The rows hold 8 phosphorus vacancies in crystals that contain phosphorus. Their maximum gap near the Fermi level and maximum atomic spin moment are calculated values, obtained with HSE06 in VASP 6.6.1. Before these calculations, each structure was relaxed with PBE.

```
crystal     crystal structure                                      defect  max. gap near the Fermi level (eV)  max. spin moment of an atom (μB)
AlP               zinc blende                 P vacancy, cell of 53 atoms                                 1.4                              0.04
Al2Ga3InP6               P3m1   P vacancy (site 4 of 6), cell of 35 atoms                                 0.4                              0.12
Mg2ZnAsP                 P3m1                 P vacancy, cell of 29 atoms                                 1.0                              0.06
AlIn3P4                  Pmm2  P vacancy (next to 4 In), cell of 31 atoms                                 0.6                              0.07
In2AsP                    R3m                 P vacancy, cell of 27 atoms                                 0.8                              0.07
Al4As3P                  Pmm2                 P vacancy, cell of 31 atoms                                 0.9                              0.09
In4As3P                 P-43m                 P vacancy, cell of 31 atoms                                 0.9                              0.02
InP               zinc blende                 P vacancy, cell of 31 atoms                                 1.3                              0.02
```

Maximum gap near the Fermi level and maximum atomic spin moment run in opposite directions, as a rule. A larger maximum gap near the Fermi level mostly comes with a smaller maximum atomic spin moment. The P vacancy in AlP breaks the tendency. With 1.4 eV, its maximum gap near the Fermi level is larger than the 0.9 eV of the P vacancy in In4As3P. Its maximum atomic spin moment of 0.04 μB is larger than the 0.02 μB of the P vacancy in In4As3P. Split the table. The 4 crystals that contain aluminium average 0.08 μB in maximum atomic spin moment, the remaining ones 0.04 μB.